Mean nearest-neighbour distance, minimum direct gap and formation energy of crystals of space group R3m

Below you find the mean nearest-neighbour distance, minimum direct gap and formation energy of 10 crystals of space group R3m. None of these values were measured. They were calculated with PBEsol in Quantum ESPRESSO 7.5.

| crystal | mean nearest-neighbour distance (Å) | minimum direct gap (eV) | formation energy (eV/atom) |
|---|---|---|---|
| AlInCdO4 | 1.9950 | 1.1 | -1.94 |
| CaScTlN2 | 2.2556 | 2.0 | -0.93 |
| Ti4NiPt3Ge4 | 2.4973 | 1.2 | -0.84 |
| CaZrNi2Sb2 | 2.5903 | 0.8 | -0.76 |
| Mg3HgTe3Se | 2.7297 | 0.8 | -0.70 |
| MgHgSe2 | 2.5973 | 0.2 | -0.69 |
| Cd2SnPb2S5 | 2.7923 | 0.6 | -0.53 |
| AlCdAsSe | 2.4810 | 1.0 | -0.49 |
| CsS3Cl | 2.5264 | 1.7 | -0.41 |
| Si3Sn2C5 | 1.9477 | 2.0 | 0.31 |

A pattern appears when we sort by minimum direct gap. As the minimum direct gap becomes larger, the mean nearest-neighbour distance mostly becomes smaller. Some crystals may break the pattern. Be careful with this trend. For CsS3Cl, the minimum direct gap is 1.7 eV and the mean nearest-neighbour distance is 2.5264 Å. For AlInCdO4, the minimum direct gap is 1.1 eV and the mean nearest-neighbour distance is 1.9950 Å. Here the larger minimum direct gap comes with a mean nearest-neighbour distance that is larger. Which crystal has the largest mean nearest-neighbour distance? The answer is Cd2SnPb2S5, with 2.7923 Å. The smallest mean nearest-neighbour distance is found for Si3Sn2C5, with 1.9477 Å.

Keep one limit in mind. These calculations do not show whether all of these crystals can be made. Some are known only on paper.